The table below lists the change in volume per atom, maximum gap near the Fermi level and distance to the site's neighbours of 15 point defects in crystals that contain oxygen, all calculated with r2SCAN in the unnamed plane-wave code.

```
crystal      crystal structure                      defect  change in volume (%)  max. gap near the Fermi level (eV)  mean distance to neighbours (Å)
Bi2SeO2                 I4/mmm                      10% In                  -1.2                                1.10                           2.2695
Ba3V2O8                   R-3m  Zr-doped, cell of 26 atoms                   3.0                                3.06                           1.9531
KPd2O3                    R-3m  Na-doped, cell of 48 atoms                  -1.2                                0.49                           2.6347
MgZnSn2O6                   R3  Sb-doped, cell of 40 atoms                   1.0                                2.46                           2.0427
ZnSiO3                    Imm2                     16.7% N                   2.2                                1.59                           1.8149
SnO2                      Pbcn                    12.5% Mn                  -3.0                                2.22                           1.9349
BaSc2Se4O12                P-1  Ga-doped, cell of 38 atoms                   0.8                                4.41                           1.7631
La2Ti2O7                Cmc2_1  Nb-doped, cell of 44 atoms                   0.8                                2.96                           1.9735
LuVO4                   I4_1/a                    12.5% Se                  15.4                                1.44                           2.2686
Ba2ZrTiO6                 P4mm  Sr-doped, cell of 30 atoms                  -0.8                                2.88                           2.8851
Sc6TeO12                   R-3  In-doped, cell of 38 atoms                   0.8                                4.12                           2.1806
ScTaO4                    P2/c  Nb-doped, cell of 24 atoms                   0.0                                4.23                           2.0086
W3MoO12                     P4                     4.17% N                   0.4                                0.59                           1.7875
TaGaO4                    P2/c   P-doped, cell of 24 atoms                   5.9                                1.40                           2.1416
ZrSiO4                I4_1/amd  Hf-doped, cell of 48 atoms                  -0.2                                5.25                           2.1940
```

Of all entries, Hf-doped ZrSiO4 has the largest maximum gap near the Fermi level at 5.25 eV, and Na-doped KPd2O3 has the smallest maximum gap near the Fermi level at 0.49 eV. For these crystals, maximum gap near the Fermi level and distance to the site's neighbours do not follow each other in any clear way. On average, the maximum gap near the Fermi level is 4.25 eV for the 3 crystals that contain scandium, and 2.12 eV for the others.